A table of volume per atom and longitudinal speed of sound for crystals of space group I-4

What follows is a table of 13 crystals of space group I-4 with their volume per atom and longitudinal speed of sound, each value calculated with PET-OMAD-S in UPET 0.3.1.

| crystal | volume per atom (Å³) | longitudinal speed of sound (km/s) |
|---|---|---|
| SnSiO4 | 17.80 | 3.53 |
| BaSrMo2O8 | 15.41 | 4.54 |
| ZrSnS4 | 28.28 | 2.42 |
| MgZnGe2As4 | 23.54 | 4.52 |
| MgAl2GeN4 | 11.08 | 8.91 |
| ZnCdBi4S8 | 25.61 | 3.62 |
| LaYV2O8 | 12.52 | 6.18 |
| Ca2WMoO8 | 12.78 | 4.88 |
| HfZnCu2Se4 | 22.37 | 3.74 |
| GaAuSnS4 | 22.92 | 3.35 |
| WMoPb2O8 | 14.79 | 3.64 |
| AlGaIn2Sb4 | 31.55 | 3.76 |
| Al2CdS4 | 22.09 | 4.74 |

The volume per atom and the longitudinal speed of sound broadly run against each other here, so that a larger volume per atom usually comes with a lower longitudinal speed of sound. MgZnGe2As4 and SnSiO4 go against the trend. With a volume per atom of 23.54 Å³, MgZnGe2As4 lies above SnSiO4 at 17.80 Å³, while its longitudinal speed of sound is higher, at 4.52 km/s against 3.53 km/s. AlGaIn2Sb4 comes out with the largest volume per atom in the table (31.55 Å³), and MgAl2GeN4 with the smallest volume per atom (11.08 Å³).